## Crystals of the Cu3Au type that contain nickel: density and mean nearest-neighbour distance

The table below lists density and mean nearest-neighbour distance for 6 crystals of the Cu3Au type that contain nickel, all calculated at the r2SCAN+rVV10 level with VASP.

| crystal | density (g/cm³) | mean nearest-neighbour distance (Å) |
|---|---|---|
| Ni3Sn | 9.816 | 2.603 |
| NiPt3 | 18.810 | 2.719 |
| FeNi3 | 8.951 | 2.478 |
| Ni3Pt | 13.060 | 2.555 |
| GaNi3 | 9.277 | 2.496 |
| TiNi3 | 8.204 | 2.521 |

With some exceptions, the crystals whose mean nearest-neighbour distance is larger also show a higher density. The trend does not hold for Ni3Sn and Ni3Pt. Although Ni3Sn has the larger mean nearest-neighbour distance (2.603 Å against 2.555 Å), its density is lower: 9.816 g/cm³ against 13.060 g/cm³.